## Volume per atom and Poisson's ratio of crystals that contain nitrogen

Below are PET-OMat-S values of volume per atom and Poisson's ratio for 20 crystals that contain nitrogen, obtained with UPET.

```
crystal     structure  volume per atom (Å³)  Poisson's ratio
HfRu2N3         P-3m1                10.299           0.2876
Zn3TeN4        Pmn2_1                13.002           0.2702
Ga5As4N          Imm2                20.886           0.2438
ZrHf2TiN4        P2/m                11.355           0.2620
V3Cr2N5          C2/m                 8.763           0.3120
V5CN4            I4/m                 8.823           0.2907
CrW2CN2          Amm2                 9.693           0.2816
Y2ScGaN4        P-42m                15.667           0.3431
Sc2AlN3          C2/m                10.586           0.2240
TaMoN2          P-6m2                10.503           0.2788
Sn3N4           I-43d                15.266           0.2889
Sc2Ga3InN6       P31m                13.456           0.3060
AlIn7Sb2N6         Pm                20.131           0.2482
Hf2CrWN2         P4mm                12.631           0.2732
Cr2WMoN4         Fmm2                 9.250           0.3111
YSc8AlN10        Cmmm                11.638           0.1964
Hf3VN4           Imm2                10.982           0.2737
Y3GaN4          P-43m                16.615           0.3657
CeHfN2         P4/mmm                13.791           0.2778
Sc2CN            R-3m                12.200           0.3068
```

The Poisson's ratio ranges from 0.1964 for YSc8AlN10 to 0.3657 for Y3GaN4. Here the volume per atom does not follow the Poisson's ratio in any evident way. Averaged over the 3 crystals that contain aluminium, the Poisson's ratio is 0.2229. The remaining crystals average 0.2925. These calculations leave open whether all crystals can be made, and some are known only on paper.